# Computed estimated Vickers hardness, formation energy, Debye temperature and longitudinal speed of sound for a set of crystals that contain boron

We begin with a table of 8 crystals that contain boron and their estimated Vickers hardness, formation energy, Debye temperature and longitudinal speed of sound. The values come from calculations with MACE-MPA-0, carried out in MACE.

```
crystal      structure  estimated Vickers hardness (GPa)  formation energy (eV/atom)  elastic Debye temperature (K)  longitudinal speed of sound (km/s)
AlBSbAs             Pm                               4.3                      0.1240                         300.70                                4.93
Ga4B2SbAsP4       C222                               4.6                     −0.0946                         322.40                                4.93
Al7BSb4As4          Pm                               3.7                     −0.1226                         279.77                                4.81
B6SbAsP4          C222                              10.8                     −0.1363                         592.23                                7.88
AlB5As2P4           Cm                               9.5                     −0.1469                         581.85                                7.75
AlB4AsP4          Imm2                               9.4                     −0.2720                         603.15                                7.71
BP            wurtzite                              15.4                     −0.4000                         850.37                                9.77
B3PN2           Cmc2_1                              16.2                     −0.4188                         968.99                               10.50
```

There is a tendency in the table for the Debye temperature to be lower where the formation energy is higher. AlBSbAs and Al7BSb4As4 are one example that goes against this tendency. AlBSbAs has the higher formation energy (0.1240 eV/atom against −0.1226 eV/atom), but its Debye temperature is higher: 300.70 K against 279.77 K. The formation energy ranges from −0.4188 eV/atom for B3PN2 to 0.1240 eV/atom for AlBSbAs.